For 8 films with (11-20) faces, the surface energy and mean nearest-neighbour distance were calculated with MEAM using LAMMPS and are given below.

\begin{tabular}{lrrrr}
\hline
crystal & crystal structure & film & surface energy (J/m²) & mean nearest-neighbour distance (Å) \\
\hline
CaMg(11-20) & R-3m & 14.8 Å & 0.49 & 3.33 \\
Al2Ni(11-20) & CdI2 type & 4.2 Å & 1.16 & 2.46 \\
Al2Co(11-20) & CdI2 type & 6.9 Å & 1.53 & 2.38 \\
CoCu(11-20) & WC type & 7.4 Å & 1.69 & 2.43 \\
CoPd(11-20) & WC type & 4.0 Å & 2.00 & 2.51 \\
NiPt(11-20) & R-3m & 9.4 Å & 2.10 & 2.55 \\
FeCo(11-20) & WC type & 6.2 Å & 2.31 & 2.42 \\
Zr(11-20) & hcp & 4.8 Å & 2.54 & 3.02 \\
\hline
\end{tabular}

The mean nearest-neighbour distance shows no clear dependence on the surface energy among these crystals.